### Table of density of states near the Fermi level, net spin moment per atom, surface energy and work function: films that contain cobalt

This table holds calculated density of states near the Fermi level, net spin moment per atom, surface energy and work function for 7 films that contain cobalt. The method is PBEsol, and the program is CP2K 2026.2.

| crystal | crystal structure | film | DOS within 0.2 eV of the Fermi level (states/eV per atom) | net moment per atom (μB) | surface energy (J/m²) | work function (eV) |
|---|---|---|---|---|---|---|
| CaCo2As2(101) | I4/mmm | 11.0 Å | 0.675 | 0.054 | 1.30 | 4.496 |
| Al3CoNiPt(010) | Amm2 | 6.2 Å | 0.535 | 0.009 | 1.77 | 4.878 |
| CoPd(10-10) | NiAs type | 4.6 Å | 1.382 | 1.149 | 1.90 | 4.969 |
| ZrTiCoSi2(100) | I-4m2 | 7.6 Å | 0.753 | 0.140 | 2.02 | 4.145 |
| CoRuSiGe(100) | P2_1 | 4.6 Å | 0.896 | 0.190 | 2.21 | 4.515 |
| Co3Pt(111) | Cu3Au type | 8.3 Å | 1.026 | 1.468 | 2.27 | 4.845 |
| Al2CoIr(110) | P4/mmm | 8.3 Å | 0.594 | 0.000 | 2.39 | 5.120 |

As net spin moment per atom rises, density of states near the Fermi level mostly rises too. Against this tendency, the net spin moment per atom of Al3CoNiPt(010) exceeds that of Al2CoIr(110) (0.009 μB against 0.000 μB), while its density of states near the Fermi level is lower: 0.535 states/eV per atom against 0.594 states/eV per atom. The net spin moment per atom is largest for Co3Pt(111), at 1.468 μB, and smallest for Al2CoIr(110), at 0.000 μB.